Shortest interatomic distance and c/a ratio of crystals of two elements

The values in this table are calculated shortest interatomic distance and c/a ratio for 12 crystals of two elements, obtained with PBEsol as implemented in the unnamed plane-wave code.

```
crystal         shortest distance (Å)   c/a
CrO2 (rutile)                    1.88  0.66
PbO2 (rutile)                    2.17  0.68
RhPb (P6/mmm)                    2.76  0.78
TiB2 (P6/mmm)                    1.74  1.06
PbO (P4/nmm)                     2.31  1.19
PbS2 (I4/mcm)                    2.08  1.23
TaSi2 (P6_222)                   2.55  1.38
NbSi2 (P6_222)                   2.56  1.38
AlPt3 (P4/mbm)                   2.55  1.44
AlN (wurtzite)                   1.89  1.60
GeSe2 (I-42d)                    2.38  1.66
Mo2N (R-3m)                      2.13  5.14
```

- No clear connection between the shortest interatomic distance and the c/a ratio appears in these data.
- PbO2 and Mo2N have nearly the same shortest interatomic distance, 2.17 Å and 2.13 Å, but clearly different c/a ratios, 0.68 and 5.14.
- At 5.14, the c/a ratio of Mo2N is the largest in the table. The smallest is that of CrO2, at 0.66.